# Estimated Vickers hardness, formation energy and bulk modulus of crystals of four elements

Below are the estimated Vickers hardness, formation energy and bulk modulus of 9 crystals of four elements, all calculated in UPET at the PET-OMAD-S level.

| crystal | structure | estimated Vickers hardness (GPa) | formation energy (eV/atom) | bulk modulus (GPa) |
|---|---|---|---|---|
| AlInB4Sb6 | Cm | 5.79 | 0.402 | 73 |
| Ga2BSbAs2 | P3m1 | 6.59 | -0.048 | 74 |
| Al3Ga3Sb5P | P3m1 | 4.11 | -0.132 | 52 |
| In4SbAsP2 | P-42m | 3.86 | -0.139 | 54 |
| AlIn3Sb2As2 | C2 | 3.55 | -0.160 | 50 |
| Al6Sb3AsP2 | Cm | 4.92 | -0.283 | 62 |
| AlGa3As2P2 | Pm | 6.12 | -0.391 | 72 |
| Al6SbAsP4 | C222 | 5.62 | -0.440 | 73 |
| AlGaBN3 | P3m1 | 14.76 | -0.841 | 221 |

AlGaBN3 has the highest estimated Vickers hardness in the table, 14.76 GPa, and AlIn3Sb2As2 the lowest, 3.55 GPa. Where the estimated Vickers hardness is higher, the bulk modulus tends to be higher too.

The trend fails for AlGa3As2P2 against Al6SbAsP4. With the higher estimated Vickers hardness (6.12 GPa against 5.62 GPa), AlGa3As2P2 has the lower bulk modulus (72 GPa against 73 GPa). The 3 crystals that contain boron have a mean estimated Vickers hardness of 9.05 GPa, the others one of 4.70 GPa.